The volume per atom, shear modulus and elastic constant C12 of crystals that contain magnesium from calculation

Every value in the table below is a calculated one: SevenNet was used with SevenNet-0 to obtain the volume per atom, shear modulus and elastic constant C12 of 18 crystals that contain magnesium.

\begin{tabular}{lrrr}
\hline
crystal & volume per atom (Å³) & shear modulus (GPa) & C12 (GPa) \\
\hline
MgZnSiGeO6 (R3) & 9.7 & 71.8 & 141.9 \\
MgAl4CuO8 (F-43m) & 9.7 & 72.4 & 150.6 \\
Mg3ZnO4 (Pm-3m) & 9.8 & 81.5 & 106.4 \\
MgTiO3 (R-3) & 10.5 & 75.0 & 130.0 \\
MgCoNi2C (P4/mmm) & 11.0 & 32.5 & 123.9 \\
Mg5Cd2O7 (I4/mmm) & 11.1 & 63.8 & 104.9 \\
Mg2Cu3O5 (I-4m2) & 11.8 & 19.5 & 90.2 \\
MgCoO2 (P3m1) & 12.3 & 30.5 & 101.5 \\
MgO (zinc blende) & 12.3 & 45.5 & 96.1 \\
Li2Mg2PN (R3m) & 13.9 & 46.4 & 60.0 \\
RbMgF3 (cubic perovskite) & 14.1 & 37.9 & 41.7 \\
MgZn2 (cubic Laves) & 16.9 & 10.6 & 50.3 \\
Mg6ZnSn (P4/mmm) & 21.6 & 8.0 & 32.6 \\
MgAg2SiS4 (I-4) & 22.3 & 13.6 & 46.3 \\
Mg4CdS5 (R3m) & 23.7 & 20.7 & 39.1 \\
MgZnTe2 (P4/mmm) & 25.5 & 23.1 & 45.9 \\
Mg3Cd3Se2S4 (P3m1) & 26.0 & 11.8 & 41.0 \\
MgCdTe2 (P-4m2) & 35.4 & 10.9 & 24.3 \\
\hline
\end{tabular}

The elastic constant C12 ranges from 24.3 GPa for MgCdTe2 up to 150.6 GPa for MgAl4CuO8. A larger volume per atom and a lower elastic constant C12 tend to go together in these crystals, even if not every crystal fits the pattern. MgZnTe2 and Mg6ZnSn are an example that does not fit. Although the volume per atom of MgZnTe2 is larger (25.5 Å³, versus 21.6 Å³ for Mg6ZnSn), its elastic constant C12 is higher (45.9 GPa, versus 32.6 GPa). The mean elastic constant C12 is 115.2 GPa for the 8 crystals that contain oxygen and 50.5 GPa for all other crystals in the table.